The following table holds calculated mean nearest-neighbour distance and density of states near the Fermi level for 8 crystals that contain indium. The calculations used PBE and were run in VASP 6.6.1. Unlike the other columns, the mean atomic mass is taken from the formula, not from the calculations.

\begin{tabular}{lrrrr}
\hline
crystal & structure & mean atomic mass (u) & mean nearest-neighbour distance (Å) & DOS within 0.2 eV of the Fermi level (states/eV per atom) \\
\hline
LiInPCl & P-6m2 & 47 & 2.46 & 0.87 \\
In4As3N & R3m & 87 & 2.49 & 0.11 \\
Ga4InSb4As & R3m & 96 & 2.65 & 0.05 \\
In2PdPt & C2/m & 133 & 2.82 & 0.37 \\
Zr2InSe3 & P-3m1 & 89 & 2.84 & 0.59 \\
In3Ag3Sb2 & Pmm2 & 114 & 2.85 & 0.41 \\
InAu6Sn & P4/mmm & 177 & 2.99 & 0.33 \\
In6AgAu & R-3m & 124 & 3.02 & 0.43 \\
\hline
\end{tabular}

As a tendency, the mean nearest-neighbour distance is larger in those crystals whose mean atomic mass is higher. Compare In2PdPt and In3Ag3Sb2: the first has the higher mean atomic mass, 133 u against 114 u, but its mean nearest-neighbour distance is smaller, 2.82 Å against 2.85 Å. Of the crystals in the table, In6AgAu has the largest mean nearest-neighbour distance, 3.02 Å, and LiInPCl the smallest mean nearest-neighbour distance, 2.46 Å.